## Crystals that contain selenium: band gap and mean nearest-neighbour distance

We run GPAW with PBEsol on 9 crystals that contain selenium and report their calculated band gap and mean nearest-neighbour distance in the table.

\begin{tabular}{lrr}
\hline
crystal & band gap (eV) & mean nearest-neighbour distance (Å) \\
\hline
CsYHgSe3 (Cmcm) & 1.42 & 2.83 \\
GeSnSe4 (I-4) & 1.15 & 2.40 \\
MgCd3TeSe2S (Pm) & 0.78 & 2.57 \\
CdSe (NiAs type) & 0.00 & 2.82 \\
TeSe3 (Cmmm) & 0.00 & 2.86 \\
AlGaSe3 (Imma) & 0.00 & 2.45 \\
TeSe3 (Im-3m) & 0.00 & 2.88 \\
Cd5TeSe4 (C2/m) & 0.00 & 2.77 \\
TaNb3Se8 (P2/m) & 0.00 & 2.55 \\
\hline
\end{tabular}

TeSe3 (Im-3m) shows the largest mean nearest-neighbour distance in the table (2.88 Å), while GeSnSe4 shows the smallest (2.40 Å). The band gap does not follow the mean nearest-neighbour distance in any clear way here. The mean nearest-neighbour distance barely separates CsYHgSe3 (2.83 Å) from CdSe (2.82 Å), yet their band gap differs clearly, at 1.42 eV and 0.00 eV.

Measured band gaps are usually larger than those that PBEsol yields.